Crystals with the Heusler structure, calculated formation energy and lattice parameter a

The table below lists the formation energy and lattice parameter a of 8 crystals with the Heusler structure, calculated at the r2SCAN level with VASP.

| crystal | formation energy (eV/atom) | a (Å) |
|---|---|---|
| Eu2InHg | -0.6168 | 7.796 |
| CoAg2Bi | 0.4676 | 6.798 |
| Li2AlAg | -0.1162 | 6.232 |
| Ni2AuSn | -0.0826 | 6.135 |
| AlRu2Mo | -0.3591 | 6.084 |
| Ni2PdSn | -0.2030 | 6.037 |
| MnCo2Sn | -0.1681 | 5.957 |
| ZnNi2Ge | -0.2201 | 5.740 |

The formation energy and the lattice parameter a do not appear to be related in any consistent way here.